Results of a calculation of density, mean nearest-neighbour distance, bulk modulus and product of resistivity and mean free path for crystals that contain copper

For this numerical experiment the density, mean nearest-neighbour distance, bulk modulus and product of resistivity and mean free path of 14 crystals that contain copper were calculated with PBEsol, using GPAW, and the results are collected in the following table.

| crystal | structure | density (g/cm³) | mean nearest-neighbour distance (Å) | bulk modulus (GPa) | resistivity × mean free path (×10⁻¹⁶ Ω m²) |
|---|---|---|---|---|---|
| CuIr | WC type | 16.271 | 2.632 | 266 | 6.41 |
| CuPt3 | Cu3Au type | 18.932 | 2.720 | 255 | 6.79 |
| Cu2RuMo | P4/mmm | 10.375 | 2.556 | 231 | 7.19 |
| Ta2CuW | P4/mmm | 16.106 | 2.730 | 224 | 8.70 |
| CoCu | WC type | 9.237 | 2.467 | 205 | 6.22 |
| Al2CuIr | Heusler | 9.650 | 2.587 | 185 | 8.47 |
| AlCu2Ru | P-3m1 | 8.265 | 2.583 | 179 | 7.67 |
| AlCu2Pt | P-3m1 | 10.862 | 2.575 | 171 | 8.85 |
| TaAl2Cu | P4/mmm | 8.476 | 2.727 | 154 | 15.40 |
| Al2NiCu | P4/mmm | 5.936 | 2.502 | 152 | 10.95 |
| AlCu2Ag | Heusler | 8.038 | 2.600 | 138 | 7.57 |
| AlCu2Ag | P-3m1 | 7.876 | 2.590 | 129 | 9.08 |
| TiAl2Cu | P3m1 | 4.598 | 2.664 | 106 | 12.37 |
| YCu | CsCl type | 6.281 | 2.969 | 77 | 11.11 |

Crystals with a higher bulk modulus tend to have a smaller product of resistivity and mean free path, although the trend is not strict. Not all crystals follow the trend, as Ta2CuW and AlCu2Ag (Heusler) show. The bulk modulus is higher for Ta2CuW (224 GPa versus 138 GPa), but the product of resistivity and mean free path of Ta2CuW, 8.70 ×10⁻¹⁶ Ω m², is larger than that of AlCu2Ag (Heusler), 7.57 ×10⁻¹⁶ Ω m².